## Computed minimum optical phonon frequency, mean nearest-neighbour distance and maximum zone-centre phonon frequency without LO shift of crystals of space group P-3m1

This table gives calculated values of the minimum optical phonon frequency, mean nearest-neighbour distance and maximum zone-centre phonon frequency without LO shift for 8 crystals of space group P-3m1. The calculations used rVV10 and were carried out in the unnamed plane-wave code.

<table>
<tr><th>crystal</th><th>min. optical phonon at Γ (cm⁻¹)</th><th>mean nearest-neighbour distance (Å)</th><th>max. phonon at Γ, no LO shift (cm⁻¹)</th></tr>
<tr><td>GeSnTe4</td><td>40</td><td>3.0579</td><td>132.67</td></tr>
<tr><td>Ga2GeBi2Te7</td><td>-73</td><td>2.9949</td><td>155.40</td></tr>
<tr><td>Ge2As2Te5</td><td>-76</td><td>2.9598</td><td>176.01</td></tr>
<tr><td>Sc4GeTe7</td><td>16</td><td>2.9208</td><td>236.36</td></tr>
<tr><td>YCl</td><td>36</td><td>2.7866</td><td>275.73</td></tr>
<tr><td>GeSnSe4</td><td>25</td><td>2.7176</td><td>244.00</td></tr>
<tr><td>TaWSe4</td><td>12</td><td>2.6032</td><td>278.89</td></tr>
<tr><td>MoSn4S10</td><td>-135</td><td>2.5851</td><td>345.52</td></tr>
</table>

In general, the mean nearest-neighbour distance tends to be smaller where the maximum zone-centre phonon frequency without LO shift is higher. One deviation concerns YCl and GeSnSe4. The maximum zone-centre phonon frequency without LO shift is higher for YCl, at 275.73 cm⁻¹ against 244.00 cm⁻¹, but the mean nearest-neighbour distance of YCl, 2.7866 Å, is larger than that of GeSnSe4, 2.7176 Å. By convention, imaginary phonon frequencies are listed in the table as negative numbers. Their presence means that the crystal is unstable in the form considered.